## Poisson's ratio and mean nearest-neighbour distance of crystals of the Cu3Au type that contain lanthanum

Below are 12 crystals of the Cu3Au type that contain lanthanum with their Poisson's ratio and mean nearest-neighbour distance. The values come from PET-OMAD-S calculations run in UPET.

```
crystal  Poisson's ratio  mean nearest-neighbour distance (Å)
LaPb3             0.4082                                3.468
LaBi3             0.4082                                3.509
La3Y              0.4034                                3.609
LaSn3             0.3710                                3.351
LaHg3             0.3640                                3.306
SrLa3             0.3429                                3.754
CaLa3             0.3379                                3.698
LaTl3             0.3241                                3.398
LiLa3             0.3194                                3.519
LaY3              0.3047                                3.560
LaIn3             0.2967                                3.324
LaPd3             0.2904                                2.920
```

The mean nearest-neighbour distance is largest for SrLa3, at 3.754 Å, and smallest for LaPd3, at 2.920 Å. Knowing the mean nearest-neighbour distance of a crystal here says little about its Poisson's ratio. The mean nearest-neighbour distance alone does not settle the Poisson's ratio. LaBi3 and LiLa3 are close in mean nearest-neighbour distance (3.509 Å, 3.519 Å) yet differ clearly in Poisson's ratio (0.4082, 0.3194).